## Computed values for crystals that contain lithium: effective hole mass and effective electron mass

This table covers 9 crystals that contain lithium. For each, the effective hole mass and effective electron mass were computed with HSE06. VASP was used.

```
crystal      structure  hole mass (mₑ)  electron mass (mₑ)
Li2HgSiSe4       I-42m            1.55               0.190
KLiMgTe2         I-4m2            0.68               0.221
LiMg2AlSe4       I-42m            0.67               0.225
LiGaSeS     I2_12_12_1            0.57               0.300
LiMg2GaS4        I-42m            0.72               0.305
Li2InBS4           I-4            0.70               0.420
LiAgB2S4           I-4            1.02               0.426
Li8GeSnO8         Amm2            1.45               0.587
LiTaO2        P6_3/mmc            0.63               1.698
```

Of all entries, the effective hole mass of Li2HgSiSe4 is largest (1.55 mₑ). That of LiGaSeS is smallest (0.57 mₑ). Between effective electron mass and effective hole mass, no clear connection appears in this table.